## Chromium-doped crystals compared by substitution energy, change in volume per atom and distance to the site's neighbours

Given: the substitution energy, change in volume per atom and distance to the site's neighbours of 12 chromium-doped crystals, as calculated with MACE-MPA-0 in MACE.

| crystal | crystal structure | defect | substitution energy (eV) | change in volume (%) | mean distance to neighbours (Å) |
|---|---|---|---|---|---|
| WN | WC type | Cr-doped, cell of 36 atoms | -0.71 | -0.73 | 2.15 |
| MgMnS3 | R-3 | Cr-doped, cell of 30 atoms | -0.10 | 0.63 | 2.38 |
| Fe2Co3Ge | P-3m1 | Cr-doped, cell of 36 atoms | 0.42 | 0.02 | 2.48 |
| Co | fcc | Cr-doped, cell of 27 atoms | 0.48 | -0.07 | 2.49 |
| WSi2 | I4/mmm | Cr-doped, cell of 27 atoms | 0.41 | -0.85 | 2.58 |
| MoSi2 | I4/mmm | Cr-doped, cell of 27 atoms | 0.58 | -0.97 | 2.59 |
| Mo | bcc | Cr-doped, cell of 32 atoms | 0.30 | -0.61 | 2.70 |
| NiTe2 | Pa-3 | Cr-doped, cell of 24 atoms | 0.30 | 2.07 | 2.70 |
| Mo3Te4 | R-3 | Cr-doped, cell of 28 atoms | 0.50 | -0.28 | 2.74 |
| Al5Mo | R-3c | Cr-doped, cell of 48 atoms | 1.41 | -0.28 | 2.75 |
| MnPt3 | Cu3Au type | Cr-doped, cell of 32 atoms | 0.64 | -0.11 | 2.77 |
| MnAu | CsCl type | Cr-doped, cell of 32 atoms | 0.48 | 0.23 | 2.81 |

Where the substitution energy is higher, the distance to the site's neighbours tends to be larger as well. Cr-doped Co breaks this tendency: its substitution energy is higher than that of Cr-doped Mo (0.48 eV against 0.30 eV), yet its distance to the site's neighbours is smaller (2.49 Å against 2.70 Å). Another exception follows from Cr-doped Fe2Co3Ge and Cr-doped NiTe2. Although Cr-doped Fe2Co3Ge has a higher substitution energy (0.42 eV, against 0.30 eV for Cr-doped NiTe2), its distance to the site's neighbours is smaller: 2.48 Å against 2.70 Å. The distance to the site's neighbours ranges from 2.15 Å for Cr-doped WN to 2.81 Å for Cr-doped MnAu.

Neutral defects only, with energies for exchange of atoms with the pure elements.